Calculations with vdW-DF2 in SIESTA 5.4.2 provide the maximum atomic spin moments of 11 crystals that contain oxygen, which are set out in the table below. The calculations start from crystal structures that had already been relaxed with PBEsol. The mean atomic mass listed in the table is not a result of the calculations but follows directly from the chemical formula.

| crystal | structure | max. spin moment of an atom (μB) | mean atomic mass (u) |
|---|---|---|---|
| TiTa3O8 | P2/m | 0.43 | 59.9 |
| VO2 | rutile | 1.02 | 27.6 |
| VO2 | P4_2/mnm | 1.03 | 27.6 |
| Ru2SnPb3O9 | P4/mmm | 1.18 | 72.4 |
| TiNi4SiO8 | F-43m | 1.55 | 31.3 |
| VGaO3 | R-3 | 1.78 | 33.7 |
| V2AlGaO6 | R3 | 1.80 | 29.5 |
| MgCoO2 | P3m1 | 2.58 | 28.8 |
| KCrO2 | C2/m | 2.64 | 30.8 |
| Na2FeO3 | Cmc2_1 | 2.77 | 25.0 |
| ZnCr2O4 | spinel | 2.78 | 33.3 |

The largest maximum atomic spin moment in the table is found for ZnCr2O4, namely 2.78 μB, and the smallest for TiTa3O8, namely 0.43 μB. In this table, the maximum atomic spin moment and the mean atomic mass do not appear to be related in any clear way.